The mean nearest-neighbour distance and surface energy of 10 films that contain indium in this table come from SevenNet-l3i5 calculations in SevenNet 0.13.0.

| crystal | crystal structure | film | mean nearest-neighbour distance (Å) | surface energy (J/m²) |
|---|---|---|---|---|
| InAlSb2(11-20) | P3m1 | 8.9 Å | 2.718 | 0.336 |
| In2Ni(101) | I4/mcm | 6.3 Å | 2.614 | 0.567 |
| InSb(110) | zinc blende | 14.1 Å | 2.861 | 0.280 |
| AlInSbP(11-20) | R3m | 6.5 Å | 2.488 | 0.549 |
| InAs(110) | zinc blende | 10.7 Å | 2.667 | 0.427 |
| GaIn2As2N(100) | Imm2 | 5.9 Å | 2.188 | 0.365 |
| In3Ni2(10-10) | P-3m1 | 7.5 Å | 2.581 | 0.942 |
| Sc3In2N5(100) | C2/m | 13.8 Å | 2.196 | 1.579 |
| GaInO3(10-10) | P6_3/mmc | 5.8 Å | 1.976 | 0.751 |
| Y2ScInN4(11-20) | R-3m | 5.0 Å | 2.184 | 2.011 |

- The surface energy is highest for Y2ScInN4(11-20), at 2.011 J/m², and lowest for InSb(110), at 0.280 J/m².
- The surface energy and the mean nearest-neighbour distance tend to move in opposite directions: a higher surface energy mostly comes with a smaller mean nearest-neighbour distance.
- An exception: In2Ni(101) has a higher surface energy than GaIn2As2N(100) (0.567 J/m² against 0.365 J/m²), while its mean nearest-neighbour distance is larger (2.614 Å against 2.188 Å).
- The tendency also fails for Sc3In2N5(100) and GaInO3(10-10). With 1.579 J/m² against 0.751 J/m², Sc3In2N5(100) has the higher surface energy, while its mean nearest-neighbour distance is larger: 2.196 Å against 1.976 Å.
- Split by whether they contain nitrogen, the crystals give mean surface energy values of 1.318 J/m² (3 crystals) and 0.550 J/m² (the rest).